### Calculated net spin moment per atom, degree of spin polarisation near the Fermi level and density of states near the Fermi level for crystals that contain oxygen

For 12 crystals that contain oxygen, net spin moment per atom, degree of spin polarisation near the Fermi level and density of states near the Fermi level were calculated with LDA+U using GPAW. The results are tabulated below. The underlying structures come from a prior relaxation with PBEsol. The mean atomic mass is derived from the formula rather than computed.

| crystal | structure | net moment per atom (μB) | mean atomic mass (u) | degree of spin polarisation (%) | DOS within 0.2 eV of the Fermi level (states/eV per atom) |
|---|---|---|---|---|---|
| VMnB2O6 | R-3 | 0.60 | 22.3 | 100.00 | 0.33 |
| MgFeO3 | R-3 | 0.80 | 25.6 | 100.00 | 0.31 |
| TiVO4 | I-4m2 | 0.17 | 27.1 | 100.00 | 0.54 |
| SrCaCo2O5 | Pmmm | 0.61 | 36.2 | 43.13 | 0.13 |
| Sr2MnFeO6 | P4/mmm | 0.72 | 38.2 | 9.76 | 0.21 |
| SrCoO3 | cubic perovskite | 0.58 | 38.9 | 61.88 | 0.55 |
| BaYCrCuO5 | P4mm | 0.36 | 46.9 | 31.95 | 0.16 |
| Ba2FeMoO6 | Fm-3m | 0.40 | 52.2 | 98.60 | 0.18 |
| La2NiBiO6 | P4/mmm | 0.19 | 64.1 | 4.19 | 0.10 |
| FeRuBi2O6 | P4/mmm | 0.57 | 67.1 | 5.47 | 0.38 |
| CoRuBi2O6 | P4/mmm | 0.41 | 67.4 | 45.22 | 0.55 |
| CoHgSeO | P3m1 | 0.69 | 88.6 | 12.06 | 0.44 |

Across these crystals, the mean atomic mass gives no clear indication of the net spin moment per atom. The calculations do not establish that these crystals can all be made. Some have never existed outside of paper.